Mean nearest-neighbour distance and longitudinal speed of sound of crystals that contain silicon

The table lists the mean nearest-neighbour distance and longitudinal speed of sound of 20 crystals that contain silicon, calculated with MACE-MPA-0 in MACE. No calculation is needed for the mean atomic mass, since the formula determines it.

```
crystal      structure  mean atomic mass (u)  mean nearest-neighbour distance (Å)  longitudinal speed of sound (km/s)
Hf2TaNiSi4          Pm                  88.6                               2.4671                               5.052
Mg2MoSiO7           Cm                  25.9                               1.7787                               6.986
VWSi2Ge2          P4mm                  72.7                               2.5802                               6.221
Si2GeSn3O12         P2                  37.6                               1.7511                               3.725
Cr2MoSi           Ama2                  57.0                               2.3726                               7.288
Si3Sn3N8            Cc                  39.5                               1.8157                               6.730
TaCr3Si4            R3                  56.2                               2.3877                               6.588
Ca2SiO4         P2_1/c                  24.6                               1.8447                               6.984
Si2Ge5Sn3          R3m                  77.5                               2.5171                               4.431
Ti5SiC6           P31m                  28.3                               1.9974                               8.463
ZrTaSiC         P4/mmm                  78.1                               2.4589                               5.950
ZnSiO3            Imm2                  28.3                               1.8586                               7.894
Si2As3PO14          P1                  26.8                               1.6711                               7.358
ZrCoSi2Ge2         R3m                  58.6                               2.4139                               5.702
Si5SnC2             Cm                  35.4                               2.0430                               6.638
Si3Ge5C2           R3m                  47.1                               2.1630                               5.261
HfSiGeN4            Pm                  47.9                               1.8159                               5.518
FeSi             P2_13                  42.0                               2.2588                               7.398
Pd2SiGe           Pmm2                  78.4                               2.5294                               4.528
YScSi2O7          C2/m                  27.5                               1.7406                               7.836
```

- There is a tendency for the longitudinal speed of sound to be lower when the mean atomic mass is higher.
- VWSi2Ge2 and Si2GeSn3O12 go against this tendency. VWSi2Ge2 has the higher mean atomic mass (72.7 u against 37.6 u), yet its longitudinal speed of sound is higher: 6.221 km/s against 3.725 km/s.
- Also compare Ti5SiC6 with Ca2SiO4. Although the mean atomic mass of Ti5SiC6 is higher (28.3 u versus 24.6 u), its longitudinal speed of sound is higher (8.463 km/s versus 6.984 km/s).
- Ti5SiC6 has the highest longitudinal speed of sound in the table, 8.463 km/s, and Si2GeSn3O12 has the lowest longitudinal speed of sound, 3.725 km/s.

The calculations do not tell us if every crystal here can be made. Some of them have not been made and exist only on paper.